The table lists the mean nearest-neighbour distance and density of 8 crystals of two elements. All values were calculated with r2SCAN+D4 in the unnamed plane-wave code.

| crystal | mean nearest-neighbour distance (Å) | density (g/cm³) |
|---|---|---|
| BeS (zinc blende) | 2.1012 | 2.388 |
| InSb (zinc blende) | 2.8275 | 5.644 |
| CdTe (wurtzite) | 2.8272 | 5.722 |
| Li2S (antifluorite) | 2.4555 | 1.673 |
| Bi5Sb3 (R3m) | 3.0006 | 8.560 |
| InSe (R3m) | 2.6460 | 5.392 |
| Mg3N2 (R-3c) | 2.0831 | 2.827 |
| KN3 (I4/mcm) | 1.7174 | 1.217 |

Bi5Sb3 has the largest mean nearest-neighbour distance in the table, at 3.0006 Å. KN3 has the smallest, at 1.7174 Å. Crystals with a larger mean nearest-neighbour distance mostly have a higher density as well. The tendency has exceptions. Li2S and Mg3N2 do not fit the tendency. The mean nearest-neighbour distance is 2.4555 Å for Li2S and 2.0831 Å for Mg3N2. The density is 1.673 g/cm³ for Li2S and 2.827 g/cm³ for Mg3N2, so the density of Li2S is lower.